The table below lists the effective electron mass, formation energy and band gap of 10 crystals that contain germanium, as calculated with r2SCAN+rVV10 in the unnamed plane-wave code.

| crystal | structure | electron mass (mₑ) | formation energy (eV/atom) | band gap (eV) |
|---|---|---|---|---|
| Cu2GeTeS2 | Imm2 | 0.25 | -0.3354 | 0.33 |
| GeSn3O4 | P4mm | 0.25 | -1.3391 | 0.41 |
| Zr3TiNi4Ge4 | P-43m | 0.74 | -0.8278 | 0.78 |
| Y2Ge2Te5 | P-3m1 | 0.73 | -0.8829 | 1.03 |
| Ge7SnS8 | Cm | 0.29 | -0.3638 | 1.29 |
| SiGe3Sn4O16 | Immm | 0.24 | -1.9854 | 2.12 |
| Ca2GeSnF8 | P4mm | 0.72 | -3.2206 | 4.13 |
| Sr2HfGeO6 | Fm-3m | 0.87 | -3.1572 | 5.38 |
| Si3GeO8 | P3m1 | 0.58 | -2.6511 | 5.42 |
| SrGeF6 | Fm-3m | 0.63 | -3.3182 | 7.23 |

The band gap tends to decrease as the formation energy increases. Crystals whose formation energy is higher mostly show a smaller band gap. One exception is Ge7SnS8, compared with GeSn3O4. Although the formation energy of Ge7SnS8 is higher (-0.3638 eV/atom against -1.3391 eV/atom), its band gap (1.29 eV) is larger than that of GeSn3O4 (0.41 eV). At 7.23 eV, the band gap of SrGeF6 is the largest in this set. That of Cu2GeTeS2, at 0.33 eV, is the smallest.